# Volume per atom and density in a set of crystals of space group Cm

This table covers volume per atom and density for 13 crystals of space group Cm. The numbers come from calculations. They were run in VASP with PBE. The mean atomic mass is known from the formula alone. The calculations do not produce it.

```
crystal        volume per atom (Å³)  density (g/cm³)  mean atomic mass (u)
Pb4AsTe2Br                    33.77              7.6                   155
Ir3TeSe5                      20.86              9.7                   122
Ba3SrI4O2                     36.63              4.7                   104
Nb3As3IBr2                    23.90              6.1                    88
Ga2InSbAs2                    27.67              5.3                    88
Si2Ge3Sn5                     29.07              5.0                    87
Ge2Sb2TeSe2S2                 27.82              4.9                    82
Ga7InAs7P                     24.06              5.0                    72
Ge6TeSe3S2                    25.86              4.6                    72
Si4Ge3Sn3                     25.95              4.4                    69
Si3Ge5                        22.34              4.2                    56
Al2In3BP6                     21.68              3.8                    50
LaAlO3                        14.64              4.9                    43
```

The density and the mean atomic mass tend to rise together. A higher density usually comes with a higher mean atomic mass. Some crystals may not follow. Ga7InAs7P and Ba3SrI4O2 break this trend. Ga7InAs7P has the higher density of the two, 5.0 g/cm³ against 4.7 g/cm³. Yet its mean atomic mass is lower: 72 u against 104 u. Ba3SrI4O2 has the heavier atoms. Yet it is the less dense of the two. The reason is volume. Each atom of Ba3SrI4O2 takes up 36.63 Å³, against 24.06 Å³ for Ga7InAs7P. Density is mean atomic mass over volume per atom. The extra volume more than makes up for the extra mass. With PBE, calculated volumes are usually slightly above measured ones. The densities are therefore slightly too low. Some crystals in this list exist only on paper. Whether the others can all be made is not shown by these calculations.